I calculated the maximum zone-centre phonon frequency without LO shift, bulk modulus and mean nearest-neighbour distance of 9 crystals of four elements with PBE+D3(BJ), using CP2K 2026.2, and collected the results in the table below. The mean atomic mass is not a result of the calculations. It follows directly from each formula.

```
crystal       structure  max. phonon at Γ, no LO shift (cm⁻¹)  bulk modulus (GPa)  mean atomic mass (u)  mean nearest-neighbour distance (Å)
RbGeIBr2         P4/mmm                                    77                  24                    89                                 3.01
CdSnTeSe           Pmm2                                   131                  37                   109                                 2.86
CdHgTeSe            R3m                                   161                  43                   130                                 2.72
Bi2Sb2Te3Se3         Pm                                   173                  42                   128                                 2.96
ZnHgTeSe            R3m                                   176                  46                   118                                 2.56
Cd4TeSeS2            Pm                                   267                  50                    90                                 2.59
GaIn2AsN2          Imm2                                   554                 102                    67                                 2.13
Al2GaAsN2          P3m1                                   621                 118                    38                                 2.02
SrGe2PbO6        P4/mmm                                   634                 152                    54                                 2.09
```

As a rule, the maximum zone-centre phonon frequency without LO shift is higher where the bulk modulus is higher, though not in every case. Against this tendency, the maximum zone-centre phonon frequency without LO shift of CdHgTeSe (161 cm⁻¹) is lower than that of Bi2Sb2Te3Se3 (173 cm⁻¹), although CdHgTeSe has a higher bulk modulus (43 GPa against 42 GPa). The 5 crystals that contain selenium have a mean maximum zone-centre phonon frequency without LO shift of 182 cm⁻¹, the others one of 472 cm⁻¹. In this table SrGe2PbO6 reaches the highest maximum zone-centre phonon frequency without LO shift, 634 cm⁻¹, while RbGeIBr2 has the lowest maximum zone-centre phonon frequency without LO shift, 77 cm⁻¹.

Some of the crystals in this data set exist only on paper, and calculations like these do not show which of them can be made.